Calculations with r2SCAN in VASP were carried out for 16 point defects in crystals that contain copper, and the resulting density of states near the Fermi level and outward shift of the neighbours are collected in the table.

```
crystal       crystal structure                                                        defect  DOS within 0.4 eV of the Fermi level (states/eV per atom)  mean outward shift of neighbours (Å)
Ti2AlCu                    Pmmm                                  Cu vacancy, cell of 31 atoms                                                       0.87                                  0.02
NiCuSe2                    P3m1          Ni vacancy (next to 3 Ni and 3 Se), cell of 35 atoms                                                       0.55                                  0.08
CuPt2W                   P4/mmm                            W-on-Cu antisite, cell of 32 atoms                                                       0.51                                 -0.01
Zr2CuSb3                  P-4m2                                  Zr vacancy, cell of 23 atoms                                                       0.50                                 -0.01
Cu3Pt                Cu3Au type                                  Pt vacancy, cell of 31 atoms                                                       0.41                                 -0.05
Al4CuRu                  P4/mmm                           Cu-on-Ru antisite, cell of 24 atoms                                                       0.41                                  0.00
Al8Cu3Ru                   C222             Ru-on-Cu antisite (site 1 of 3), cell of 36 atoms                                                       0.37                                  0.01
Al4CuIr                    I422                           Cu-on-Ir antisite, cell of 24 atoms                                                       0.36                                 -0.01
Mg3CdCu8                  P-4m2  Cu-on-Mg antisite (next to 12 Cu and 4 Mg), cell of 24 atoms                                                       0.36                                 -0.04
Al6CuPt                  P4/mmm                                  Cu vacancy, cell of 31 atoms                                                       0.35                                 -0.03
Al2Cu                    I4/mcm                                  Cu vacancy, cell of 23 atoms                                                       0.34                                 -0.05
MgCu4Sn                   F-43m                           Mg-on-Sn antisite, cell of 24 atoms                                                       0.31                                 -0.02
Cu3Ag                Cu3Au type                                  Cu vacancy, cell of 31 atoms                                                       0.29                                 -0.01
Cu                          fcc                                  Cu vacancy, cell of 26 atoms                                                       0.26                                 -0.02
Ba2LaTaCu2O8             P4/mmm                                  Cu vacancy, cell of 27 atoms                                                       0.24                                  0.16
Al5CuW2                  P4/mmm                           Al-on-Cu antisite, cell of 32 atoms                                                       0.21                                  0.02
```

When density of states near the Fermi level is compared with outward shift of the neighbours, no clear pattern is found for these crystals.